**Calculated mean nearest-neighbour distance, formation energy and band gap for crystals that contain yttrium**

For 13 crystals that contain yttrium, the mean nearest-neighbour distance, formation energy and band gap were calculated with LDA in ABINIT, and the results are collected below. With LDA, band gaps generally come out smaller than measured, so these values should be read with that in mind.

| crystal | mean nearest-neighbour distance (Å) | formation energy (eV/atom) | band gap (eV) |
|---|---|---|---|
| Y3ZnTl2 (P-3m1) | 3.09 | -0.452 | 0.000 |
| Y3Zn2Tl (P-3m1) | 2.99 | -0.402 | 0.000 |
| Y4CuIr3 (Im-3m) | 2.91 | -0.664 | 0.000 |
| YCu2Pb (Heusler) | 2.85 | -0.217 | 0.000 |
| YInCu2 (Heusler) | 2.80 | -0.361 | 0.000 |
| YScIn2N4 (R-3m) | 2.30 | -1.104 | 1.901 |
| YScInN3 (P3m1) | 2.28 | -1.461 | 1.083 |
| YSc2N3 (P-3m1) | 2.27 | -2.224 | 0.000 |
| YScGaN3 (P3m1) | 2.22 | -1.526 | 0.665 |
| YScAlN3 (P3m1) | 2.19 | -1.878 | 0.159 |
| YScO3 (R3c) | 2.07 | -3.924 | 4.582 |
| YSc2InO6 (R3) | 2.06 | -3.386 | 3.770 |
| YGa5N6 (P3m1) | 1.95 | -0.884 | 1.839 |

Going down the group in the series YScAlN3 0.159 eV, YScGaN3 0.665 eV, YScInN3 1.083 eV, the band gap increases steadily. The band gap and the mean nearest-neighbour distance largely run against each other: a larger band gap usually comes with a smaller mean nearest-neighbour distance. One exception is YScIn2N4, which has a larger band gap than YScAlN3 (1.901 eV against 0.159 eV) but a larger mean nearest-neighbour distance (2.30 Å against 2.19 Å). Another counterexample follows from comparing YScO3 with YGa5N6. Although the band gap of YScO3 is larger (4.582 eV against 1.839 eV), the mean nearest-neighbour distance of YScO3 is larger, with 2.07 Å compared with 1.95 Å for YGa5N6. The mean band gap is 1.737 eV for the 7 crystals that contain scandium and 0.306 eV for those that do not.